**Calculated density of states near the Fermi level and Fermi velocity of crystals of space group P-6m2 that contain nitrogen**

Calculations with PBEsol in VASP 6.6.1 gave the density of states near the Fermi level and Fermi velocity listed here for 10 crystals of space group P-6m2 that contain nitrogen. No calculation is needed for the mean atomic mass, which follows from the formula.

```
crystal  mean atomic mass (u)  DOS within 0.2 eV of the Fermi level (states/eV per atom)  mean Fermi velocity (×10⁵ m/s)
CrMoN2                   44.0                                                      0.635                            2.74
TiPbN2                   70.8                                                      0.718                            3.05
Nb2CN                    53.0                                                      0.500                            3.67
CuAgN                    61.8                                                      0.401                            5.25
V3N                      41.7                                                      1.074                            2.30
Re3N                    143.2                                                      0.442                            6.03
TiNbCN                   41.7                                                      0.452                            5.16
NbWCN                    75.7                                                      0.454                            5.08
Ti2IN                    59.2                                                      0.696                            2.40
TaCrN2                   65.2                                                      0.615                            2.12
```

- Of all entries, Re3N has the highest Fermi velocity (6.03 ×10⁵ m/s) and TaCrN2 the lowest (2.12 ×10⁵ m/s).
- Crystals with a higher Fermi velocity mostly have a lower density of states near the Fermi level.
- The tendency does not hold for TiPbN2 and TaCrN2. Although the Fermi velocity of TiPbN2, 3.05 ×10⁵ m/s, is higher than that of TaCrN2, 2.12 ×10⁵ m/s, its density of states near the Fermi level of 0.718 states/eV per atom is higher than the 0.615 states/eV per atom of TaCrN2.